### Calculated mean nearest-neighbour distance and minimum optical phonon frequency of crystals of two elements

This table lists the mean nearest-neighbour distance and minimum optical phonon frequency of 9 crystals of two elements, calculated with MACE-MPA-0 in MACE. No calculation is needed for the mean atomic mass, since the formula fixes it.

| crystal | structure | mean atomic mass (u) | mean nearest-neighbour distance (Å) | min. optical phonon at Γ (cm⁻¹) |
|---|---|---|---|---|
| Nb15Al | Pm-3m | 88.79 | 2.8552 | 97.32 |
| CuRh | WC type | 83.23 | 2.6477 | 105.82 |
| SnS2 | Pbcn | 60.94 | 2.5433 | 38.89 |
| FeNi3 | Cu3Au type | 57.98 | 2.5084 | 194.78 |
| Fe3Co2 | C2/m | 57.08 | 2.4596 | 134.34 |
| NbSi2 | Cmcm | 49.69 | 2.5320 | 79.55 |
| Si5Ge3 | Cmm2 | 44.79 | 2.3880 | 105.95 |
| Si11Ge | Cm | 31.80 | 2.3703 | 104.37 |
| Si2C3 | R3m | 18.44 | 1.7378 | 140.41 |

Nb15Al comes out on top for mean nearest-neighbour distance with 2.8552 Å, while Si2C3 sits at the bottom with 1.7378 Å. In most cases, the crystals with a larger mean nearest-neighbour distance also show a higher mean atomic mass. NbSi2 doesn't follow this tendency: its mean nearest-neighbour distance is larger than that of FeNi3 (2.5320 Å against 2.5084 Å), yet its mean atomic mass is lower (49.69 u against 57.98 u).